The following values of the ionisation energy, electron affinity and minimum direct gap refer to 10 films that contain tantalum and were obtained from HSE06 calculations performed with VASP. Relaxation of the crystal structures had been carried out beforehand with PBEsol.

```json
[
  {"crystal": "Ta2O5(001)", "crystal structure": "C2/c", "film": "13.4 Å", "ionisation energy (eV)": 9.55, "electron affinity (eV)": 5.47, "minimum direct gap (eV)": 4.2},
  {"crystal": "TaCuS3(001)", "crystal structure": "Pnma", "film": "11.7 Å", "ionisation energy (eV)": 6.17, "electron affinity (eV)": 4.96, "minimum direct gap (eV)": 1.2},
  {"crystal": "TaNbAs2(010)", "crystal structure": "Imm2", "film": "3.4 Å", "ionisation energy (eV)": 5.14, "electron affinity (eV)": 4.84, "minimum direct gap (eV)": 0.3},
  {"crystal": "TaVO5(010)", "crystal structure": "P2_1/m", "film": "9.3 Å", "ionisation energy (eV)": 7.38, "electron affinity (eV)": 4.83, "minimum direct gap (eV)": 2.6},
  {"crystal": "TaBiTe4(100)", "crystal structure": "Pmn2_1", "film": "7.7 Å", "ionisation energy (eV)": 5.16, "electron affinity (eV)": 4.17, "minimum direct gap (eV)": 1.1},
  {"crystal": "TaNbO5(010)", "crystal structure": "Cm", "film": "9.6 Å", "ionisation energy (eV)": 7.21, "electron affinity (eV)": 3.68, "minimum direct gap (eV)": 3.6},
  {"crystal": "NaTaO3(001)", "crystal structure": "Pnma", "film": "8.2 Å", "ionisation energy (eV)": 7.30, "electron affinity (eV)": 3.48, "minimum direct gap (eV)": 3.8},
  {"crystal": "LaTaSi2O8(100)", "crystal structure": "I-4m2", "film": "10.3 Å", "ionisation energy (eV)": 8.07, "electron affinity (eV)": 3.48, "minimum direct gap (eV)": 4.7},
  {"crystal": "LiTaO3(11-20)", "crystal structure": "R3c", "film": "10.3 Å", "ionisation energy (eV)": 7.90, "electron affinity (eV)": 2.93, "minimum direct gap (eV)": 5.0},
  {"crystal": "LaTaO4(001)", "crystal structure": "P2_1/c", "film": "11.5 Å", "ionisation energy (eV)": 6.67, "electron affinity (eV)": 1.25, "minimum direct gap (eV)": 5.5}
]
```

A tendency can be seen for the electron affinity to be smaller in those crystals whose minimum direct gap is larger. One departure from this pattern concerns Ta2O5(001) and TaBiTe4(100). The minimum direct gap of Ta2O5(001) is larger (4.2 eV against 1.1 eV), while its electron affinity is larger (5.47 eV against 4.17 eV). The electron affinity ranges from 1.25 eV for LaTaO4(001) to 5.47 eV for Ta2O5(001).